# Table of minimum direct gap, volume per atom and lattice parameter c for crystals of space group I4mm that contain chlorine

The following table holds the minimum direct gap, volume per atom and lattice parameter c of 6 crystals of space group I4mm that contain chlorine. The values come from calculations in VASP with r2SCAN. The mean atomic mass follows from the chemical formula and is not a result of the calculations.

```
crystal	mean atomic mass (u)	minimum direct gap (eV)	volume per atom (Å³)	c (Å)
La3BiCl4O4	69.29	4.63	19.41	14.113
Hg2ICl	140.88	2.83	33.42	11.353
K2SnI4BrCl	91.10	0.80	39.20	10.374
Rb2SnI4BrCl	101.40	0.76	40.54	10.788
Cs2SnI4BrCl	111.94	0.76	42.73	11.358
Cs2NiBrCl5	64.63	0.74	30.21	10.025
```

The minimum direct gap and the lattice parameter c tend to rise together: where the minimum direct gap is larger, the lattice parameter c is mostly larger as well. K2SnI4BrCl and Cs2SnI4BrCl depart from this tendency. The minimum direct gap of K2SnI4BrCl is larger (0.80 eV against 0.76 eV), but its lattice parameter c is smaller (10.374 Å against 11.358 Å). In the table, the lattice parameter c of La3BiCl4O4 (14.113 Å) is the largest, and that of Cs2NiBrCl5 (10.025 Å) the smallest.

Not all of these crystals are necessarily possible to make. Calculations of this type cannot decide that, and some exist only on paper.